## Calculated electron affinity, minimum direct gap and surface energy of films with (100) faces

The table lists the calculated electron affinity, minimum direct gap and surface energy of 10 films with (100) faces, obtained with r2SCAN in the unnamed code.

| crystal | crystal structure | film | electron affinity (eV) | minimum direct gap (eV) | surface energy (J/m²) |
|---|---|---|---|---|---|
| GeO2(100) | rutile | 17.7 Å | 5.971 | 2.7 | 1.2 |
| TeO2(100) | P4_12_12 | 9.7 Å | 2.672 | 3.4 | 0.5 |
| IrSnSe(100) | P2_1/c | 11.8 Å | 4.045 | 0.4 | 1.2 |
| Mg2ZnSe2S(100) | Cmc2_1 | 6.2 Å | 2.888 | 3.1 | 0.6 |
| BaZrO3(100) | I4/mcm | 9.0 Å | 2.031 | 4.2 | 1.3 |
| CuSbS2(100) | Pnma | 6.0 Å | 4.769 | 0.3 | 0.5 |
| KAuS(100) | Cmcm | 6.3 Å | 2.233 | 2.5 | 0.2 |
| Mg2AlAgS4(100) | I-42m | 11.3 Å | 4.487 | 2.1 | 0.9 |
| Al2O3(100) | C2/m | 11.6 Å | 1.942 | 5.4 | 0.8 |
| Sc3Al2N5(100) | C2/m | 10.4 Å | 3.178 | 1.7 | 2.0 |

No consistent connection between surface energy and electron affinity appears in the table.